We calculated the lattice parameter a, Young's modulus and Poisson's ratio of 10 crystals of space group P4/m that contain oxygen with MACE-MPA-0, using MACE. The results are collected in the table.

| crystal | a (Å) | Young's modulus (GPa) | Poisson's ratio |
|---|---|---|---|
| Na2TaNbO6 | 5.5591 | 241 | 0.1959 |
| Li2TaAsO6 | 5.2369 | 261 | 0.2149 |
| Sr2HfTiO6 | 5.6596 | 251 | 0.2429 |
| Sr2HfSnO6 | 5.7583 | 223 | 0.2434 |
| Sr2ZrSnO6 | 5.7877 | 209 | 0.2514 |
| Sr2HfPbO6 | 5.8644 | 190 | 0.2616 |
| Sr2NbSnO6 | 5.7549 | 177 | 0.2630 |
| Sr2ZrPbO6 | 5.8943 | 173 | 0.2697 |
| HfCd2SnO6 | 5.6359 | 195 | 0.3081 |
| ZrNbPb2O6 | 5.8287 | 134 | 0.3484 |

On the whole, the lattice parameter a tended to be smaller where the Young's modulus was higher. The trend did not hold for Sr2HfSnO6 and HfCd2SnO6: Sr2HfSnO6 had the higher Young's modulus (223 GPa, against 195 GPa for HfCd2SnO6), but its lattice parameter a, 5.7583 Å, was larger than that of HfCd2SnO6, 5.6359 Å.